## Calculated bulk modulus and effective electron mass of crystals of three elements

Calculated values of the bulk modulus and effective electron mass are reported for 11 crystals of three elements. SIESTA 5.4.2 was used throughout, with PBE as the method.

\begin{tabular}{lrr}
\hline
crystal & bulk modulus (GPa) & electron mass (mₑ) \\
\hline
ZrPtSn (half-Heusler) & 134.4 & 0.84 \\
K4HBr3 (Pm-3m) & 13.8 & 0.83 \\
Sc2BiN3 (Immm) & 165.4 & 0.69 \\
YAlO3 (cubic perovskite) & 202.3 & 0.46 \\
SrMgS2 (R-3m) & 57.3 & 0.42 \\
ScInO3 (R3c) & 158.4 & 0.39 \\
ScInO3 (R32) & 159.1 & 0.34 \\
PbZrO3 (cubic perovskite) & 153.9 & 0.28 \\
ScInN2 (P-4m2) & 126.2 & 0.27 \\
ScInN2 (P3m1) & 125.1 & 0.20 \\
Zn4SeS3 (P-43m) & 76.3 & 0.15 \\
\hline
\end{tabular}

The effective electron mass ranges from 0.15 mₑ for Zn4SeS3 to 0.84 mₑ for ZrPtSn. No consistent trend linking the bulk modulus to the effective electron mass can be identified from the values listed.